**Comparing films with (0001) faces by mean nearest-neighbour distance and surface energy**

None of the numbers below were measured. The mean nearest-neighbour distance and surface energy of these 12 films with (0001) faces were calculated with MEAM in LAMMPS 22 Jul 2025.

```
crystal         crystal structure    film  mean nearest-neighbour distance (Å)  surface energy (J/m²)
Ag(0001)                 P6_3/mmc  16.4 Å                                2.855                  0.825
TiPd3(0001)              P6_3/mmc   6.8 Å                                2.741                  2.019
Pd(0001)                 P6_3/mmc   4.5 Å                                2.724                  1.406
Ir(0001)                      hcp  20.0 Å                                2.711                  2.751
Rh(0001)                      hcp  13.2 Å                                2.682                  2.529
CoCu2(0001)                 P-3m1  19.0 Å                                2.525                  1.238
Cu(0001)                      hcp  10.3 Å                                2.521                  1.152
TiNi3(0001)              P6_3/mmc  18.5 Å                                2.510                  2.101
Ni(0001)                      hcp   8.2 Å                                2.486                  1.599
MnFe2Ni9(0001)              P-3m1  12.1 Å                                2.482                  1.819
Al3Ni2(0001)                P-3m1   9.8 Å                                2.436                  1.173
Fe2Ni(0001)             CdI2 type   9.7 Å                                2.402                  2.294
```

Whatever the mean nearest-neighbour distance, the surface energy seems to go its own way in this table. Take Cu(0001) and TiNi3(0001). Their mean nearest-neighbour distances are almost equal, at 2.521 Å and 2.510 Å, while their surface energies, at 1.152 J/m² and 2.101 J/m², are clearly different. Ir(0001) has the highest surface energy in the table, at 2.751 J/m², and Ag(0001) the lowest, at 0.825 J/m².